### Calculated values of minimum direct gaps for crystals of two elements

Calculations with rSCAN in Quantum ESPRESSO yield the minimum direct gaps for 13 crystals of two elements. These values make up the table. Before these calculations, the structures were relaxed with PBE. No calculation enters the mean atomic mass. It is derived from the formula of each crystal.

```
crystal,structure,mean atomic mass (u),minimum direct gap (eV)
ZnO,rock salt,40.7,2.50
La2O3,P-3m1,65.2,4.38
Si3P4,P6_3/m,29.7,0.18
NaF,rock salt,21.0,6.91
CuI,wurtzite,95.2,1.64
SiO2,fluorite,20.0,2.57
WO3,P6/mmm,58.0,1.34
BaF2,fluorite,58.4,7.33
WO3,ReO3 type,58.0,1.59
TiC,zinc blende,29.9,0.70
CaF2,fluorite,26.0,7.96
Ta2O5,I4/mmm,63.1,1.75
CdS,NiAs type,72.2,0.90
```

The minimum direct gap does not follow the mean atomic mass in any evident way. Averaged over the 3 crystals that contain fluorine, the minimum direct gap is 7.40 eV. For the remaining crystals the mean is 1.75 eV. Of all crystals in the table, CaF2 has the largest minimum direct gap, at 7.96 eV. The smallest minimum direct gap belongs to Si3P4, at 0.18 eV.